### A table of surface energy, mean nearest-neighbour distance and ionisation energy for films with (100) faces that contain oxygen

The values in the table below are the surface energy, mean nearest-neighbour distance and ionisation energy of 10 films with (100) faces that contain oxygen, calculated with PBEsol using VASP 6.6.1.

| crystal | crystal structure | film | surface energy (J/m²) | mean nearest-neighbour distance (Å) | ionisation energy (eV) |
|---|---|---|---|---|---|
| AlIn2Cu3O6(100) | C2/m | 15.2 Å | 1.237 | 1.89 | 5.04 |
| NbNO(100) | I4_1md | 3.9 Å | 0.616 | 1.92 | 6.84 |
| ScInO3(100) | C2/m | 11.5 Å | 0.993 | 2.05 | 6.19 |
| HfO2(100) | P4_2/nmc | 3.6 Å | 1.030 | 1.97 | 6.13 |
| RbO(100) | Immm | 6.2 Å | 0.442 | 2.13 | 2.02 |
| AlGaO3(100) | C2/m | 5.9 Å | 0.524 | 1.81 | 7.22 |
| GeO2(100) | rutile | 11.1 Å | 1.068 | 1.86 | 8.35 |
| MgZn2O3(100) | Cmc2_1 | 14.6 Å | 1.089 | 1.94 | 6.41 |
| ZnSiO3(100) | C2/m | 11.8 Å | 1.727 | 1.81 | 6.42 |
| Mg4ZnO5(100) | C2/m | 8.6 Å | 3.127 | 1.96 | 4.34 |

The ionisation energy and the mean nearest-neighbour distance broadly run against each other here, so that a higher ionisation energy usually comes with a smaller mean nearest-neighbour distance. Not every pair fits, though. ScInO3(100) has an ionisation energy of 6.19 eV and AlIn2Cu3O6(100) one of 5.04 eV, so ScInO3(100) is the one with the higher ionisation energy, and still its mean nearest-neighbour distance of 2.05 Å is larger than the 1.89 Å of AlIn2Cu3O6(100).